Point defects in crystals that contain nitrogen and their calculated change in volume per atom and maximum atomic spin moment

The table lists the change in volume per atom and maximum atomic spin moment of 7 point defects in crystals that contain nitrogen, calculated with PBE in VASP 6.6.1.

| crystal | crystal structure | defect | change in volume (%) | max. spin moment of an atom (μB) |
|---|---|---|---|---|
| Al3InN4 | P-43m | Fe-doped, cell of 32 atoms | -1.961 | 3.702 |
| ScV2BrN2 | P-6m2 | P-doped, cell of 24 atoms | -1.568 | 0.469 |
| ZnSiN2 | P3m1 | Cu-doped, cell of 36 atoms | -0.576 | 0.320 |
| Ta3NbN4O4 | Cm | 12.5% C | 0.929 | 0.252 |
| GaAlN2 | P3m1 | 5.56% C | 1.025 | 0.247 |
| Si3Ge3N8 | R3 | Sb-doped, cell of 28 atoms | 3.575 | 0.181 |
| AlCuNCl | P3m1 | 11.1% Zn | 1.891 | 0.104 |

The smallest maximum atomic spin moment in the table is that of AlCuNCl with 11.1% Zn (0.104 μB), and the largest maximum atomic spin moment is that of Fe-doped Al3InN4 (3.702 μB). Across the table, change in volume per atom and maximum atomic spin moment tend to run in opposite directions: crystals with a larger change in volume per atom mostly have a smaller maximum atomic spin moment. Sb-doped Si3Ge3N8 and AlCuNCl with 11.1% Zn run counter to this trend. The change in volume per atom is 3.575 % for Sb-doped Si3Ge3N8 and 1.891 % for AlCuNCl with 11.1% Zn, whereas the maximum atomic spin moment is 0.181 μB and 0.104 μB, so that the maximum atomic spin moment of Sb-doped Si3Ge3N8 is larger despite its larger change in volume per atom.